Using LDA within CP2K, we calculated the effective electron mass, mean nearest-neighbour distance and formation energy of 8 crystals of space group Cm. The results are collected in the table. Unlike the other columns, the mean atomic mass is determined by the formula alone and not by the calculations.

| crystal | mean atomic mass (u) | electron mass (mₑ) | mean nearest-neighbour distance (Å) | formation energy (eV/atom) |
|---|---|---|---|---|
| Al3GaS6 | 34.30 | 0.44 | 2.2727 | -1.1207 |
| Sc2GaInO6 | 37.04 | 0.41 | 1.9498 | -2.8574 |
| MgZnO2 | 30.42 | 0.25 | 1.9569 | -2.1877 |
| Mg4I5Br3 | 80.95 | 0.24 | 2.7869 | -1.5419 |
| Al3GaIn2N6 | 38.70 | 0.22 | 1.9218 | -1.0471 |
| Ga2Se3S2 | 62.93 | 0.19 | 2.3752 | -0.4092 |
| Mg2ZnCd2O5 | 41.88 | 0.17 | 2.0003 | -1.8395 |
| Al2In2BAs5 | 66.90 | 0.11 | 2.3264 | -0.1717 |

Of all entries, Mg4I5Br3 shows the largest mean nearest-neighbour distance, 2.7869 Å, whereas the mean nearest-neighbour distance of Al3GaIn2N6, 1.9218 Å, is the smallest. Crystals with a larger mean nearest-neighbour distance tend to have a higher mean atomic mass. This tendency is not without exceptions. Although Al3GaS6 has the larger mean nearest-neighbour distance (2.2727 Å against 1.9218 Å for Al3GaIn2N6), its mean atomic mass of 34.30 u is lower than that of Al3GaIn2N6, 38.70 u.